The defect formation energy, maximum atomic spin moment and outward shift of the neighbours of point defects in crystals that contain aluminium

The table below lists the defect formation energy, maximum atomic spin moment and outward shift of the neighbours of 6 point defects in crystals that contain aluminium, all calculated with PBEsol in GPAW.

```
crystal  crystal structure                                                       defect  defect formation energy (eV)  max. spin moment of an atom (μB)  mean outward shift of neighbours (Å)
Al4AsP3                 Pm                   As vacancy (site 1 of 2), cell of 31 atoms                           3.9                              0.06                                −0.270
AlAs                  Pa-3                                 As vacancy, cell of 31 atoms                           2.2                              0.05                                −0.257
MnAlGe              P4/nmm                                 Al vacancy, cell of 23 atoms                           1.5                              1.86                                −0.050
YAl8Fe4             I4/mmm           Fe-on-Al antisite (14-fold site), cell of 26 atoms                           0.9                              2.36                                −0.031
AlFe3                Fm-3m  Al-on-Fe antisite (next to 4 Al and 4 Fe), cell of 32 atoms                           0.8                              2.36                                 0.066
Al5InN6                 R3                   Al vacancy (site 1 of 3), cell of 23 atoms                           9.2                              0.26                                 0.297
```

Looking down the defect formation energy column, the largest value belongs to the Al vacancy in Al5InN6 (9.2 eV) and the smallest to the Al-on-Fe antisite in AlFe3 (0.8 eV). The defect formation energy and the maximum atomic spin moment mostly pull in opposite directions here: a higher defect formation energy usually comes with a smaller maximum atomic spin moment. The Al vacancy in Al5InN6 goes against this: its defect formation energy is higher than that of the As vacancy in AlAs (9.2 eV against 2.2 eV), yet its maximum atomic spin moment is larger (0.26 μB against 0.05 μB).

The defect energies are for neutral defects, with atoms exchanged with the pure elements.